Calculated formation energy and density of crystals of two elements

The table lists the formation energy and density of 13 crystals of two elements, calculated with PET-MAD-S 1.6 in UPET.

\begin{tabular}{lrrr}
\hline
crystal & structure & formation energy (eV/atom) & density (g/cm³) \\
\hline
HfRe2 & P6\_3/mmc & -0.448 & 18.0 \\
PdBi & Cmc2\_1 & -0.265 & 12.2 \\
YPb2 & P6/mmm & -0.298 & 9.6 \\
TcN & Pm-3m & -0.132 & 8.5 \\
MoC & P6\_3mc & 0.146 & 7.5 \\
MoP & rock salt & 0.014 & 6.9 \\
LuAl2 & cubic Laves & -0.513 & 6.6 \\
MoP2 & P6\_3/mmc & 0.289 & 5.8 \\
Si5Sn3 & P-43m & 0.150 & 4.1 \\
LaMg2 & Immm & -0.107 & 3.8 \\
Si3Ge & P-4m2 & 0.004 & 3.1 \\
CsBr & P6\_3/mmc & -2.075 & 2.9 \\
Li3Mg5 & Im-3m & -0.040 & 1.4 \\
\hline
\end{tabular}

The highest density belongs to HfRe2 and the lowest density to Li3Mg5. There is no clear relation between density and formation energy in this table.